The table lists the density of states near the Fermi level and Fermi velocity of 15 crystals of space group P3m1, calculated with PBEsol in GPAW. All structures come from an earlier relaxation with PBE. Unlike the other columns, the mean atomic mass follows directly from the formula.

```
crystal   mean atomic mass (u)  DOS within 0.2 eV of the Fermi level (states/eV per atom)  mean Fermi velocity (×10⁵ m/s)
InBAs2                    68.9                                                      0.169                           3.996
In2CO                     64.4                                                      0.200                           3.994
BeNiO2                    24.9                                                      0.223                           1.162
TiWN2                     64.9                                                      0.235                           2.448
SiGeSn2                   84.5                                                      0.256                           4.238
InCuSn                    99.0                                                      0.358                          10.591
TaVC                      81.3                                                      0.409                           2.517
PdPtPbSb                 157.6                                                      0.484                           7.293
TiInAs2                   78.1                                                      0.757                           1.880
TiVSnC                    57.4                                                      0.888                           1.844
TaRuW                    155.3                                                      0.983                           4.369
TaNbW                    152.6                                                      0.987                           4.945
Co2NiRh                   69.9                                                      1.154                           2.815
Ta2GeSn                  138.3                                                      1.314                           3.180
NiPt2Rh                  137.9                                                      1.772                           2.762
```

At 10.591 ×10⁵ m/s, the Fermi velocity of InCuSn is the highest in the table. That of BeNiO2, at 1.162 ×10⁵ m/s, is the lowest. A higher mean atomic mass mostly goes with a higher Fermi velocity. One exception is TaVC. It has a higher mean atomic mass than In2CO, 81.3 u against 64.4 u, but a lower Fermi velocity, 2.517 ×10⁵ m/s against 3.994 ×10⁵ m/s. A further exception: NiPt2Rh has a higher mean atomic mass than InBAs2 (137.9 u against 68.9 u), while the Fermi velocity of NiPt2Rh (2.762 ×10⁵ m/s) is lower than that of InBAs2 (3.996 ×10⁵ m/s). Crystals that contain titanium, 3 in number, average 2.057 ×10⁵ m/s in Fermi velocity. The remaining ones average 4.322 ×10⁵ m/s.